**Band gaps of crystals of three elements**

For 9 crystals of three elements I have computed the band gaps with LDA, using CP2K. The results are collected in the table below. The atomic positions and cell shapes are those obtained by an earlier relaxation with HSE06. Unlike the other columns, the mean atomic mass requires no calculation of the kind described here, since it is fixed by the formula.

```
crystal   structure  band gap (eV)  mean atomic mass (u)
ZnCN2          R-3m          2.038                  26.4
YScO3        Pmn2_1          2.031                  36.4
Y2SeO2       I4/mmm          1.981                  57.8
CdSiP2        I-42d          1.281                  50.6
Bi2SO2         Pnnm          0.680                  96.4
MgHgTe2       I-42d          0.654                 120.0
SnPb6Te7       R-3m          0.579                 161.1
GaAgO2         R-3m          0.572                  52.4
Zn2HgSe3         P1          0.208                  94.7
```

The band gap ranges from 0.208 eV for Zn2HgSe3 to 2.038 eV for ZnCN2. By and large, band gap and mean atomic mass run against each other in this table. A counterexample: Bi2SO2 (band gap 0.680 eV, mean atomic mass 96.4 u) and GaAgO2 (band gap 0.572 eV, mean atomic mass 52.4 u). The band gap of Bi2SO2 is larger, yet its mean atomic mass is higher. Similar band gaps do not imply similar mean atomic masses, as SnPb6Te7 and GaAgO2 show: 0.579 eV and 0.572 eV in band gap, but 161.1 u and 52.4 u in mean atomic mass.